Results for oxygen vacancies in crystals that contain oxygen: outward shift of the neighbours and defect formation energy

For 11 oxygen vacancies in crystals that contain oxygen, the outward shift of the neighbours and defect formation energy were calculated with MACE-MPA-0, using MACE 0.3.16. The results are collected in the following table.

```
crystal       crystal structure                                                                                          defect  mean outward shift of neighbours (Å)  defect formation energy (eV)
LuYO3                       R32                                                       O vacancy (site 2 of 2), cell of 29 atoms                                 0.162                          6.51
SiO2                         C2                                                       O vacancy (site 4 of 8), cell of 23 atoms                                -0.227                          6.14
AlGaCu2O4                  C2/m  O vacancy (next to 3 Al and 1 Cu), +2.4% biaxial strain in the (10-10) plane, cell of 31 atoms                                -0.031                          5.97
ZrHfSi2O8                 I-4m2                                                       O vacancy (site 2 of 2), cell of 35 atoms                                -0.153                          5.63
MgZn3O4                      Cm                                                       O vacancy (site 4 of 8), cell of 31 atoms                                -0.160                          4.84
MgZnH4O4                      –                                                O vacancy (2-fold site), sheet, cell of 19 atoms                                -1.079                          4.08
SrTiGeO5                 P2_1/c                                                       O vacancy (site 3 of 5), cell of 31 atoms                                 0.019                          3.84
Ir3RuO8                    Cmmm                                                       O vacancy (site 1 of 3), cell of 23 atoms                                -0.163                          3.84
Ba2LaTlCu2O7               Pmm2                                                       O vacancy (site 1 of 4), cell of 25 atoms                                 0.041                          2.72
ZnHgSeSO8                    Pm                                                       O vacancy (site 3 of 6), cell of 23 atoms                                -0.178                          2.50
MgO                   rock salt                                                                     O vacancy, cell of 31 atoms                                 0.005                          1.86
```

The values of the outward shift of the neighbours were scattered without a clear pattern when set against the defect formation energy. Among the crystals of the table, the O vacancy in LuYO3 had the largest outward shift of the neighbours, at 0.162 Å, and the O vacancy in MgZnH4O4 the smallest, at -1.079 Å. The defects were neutral, and their energies referred to atoms exchanged with the pure elements.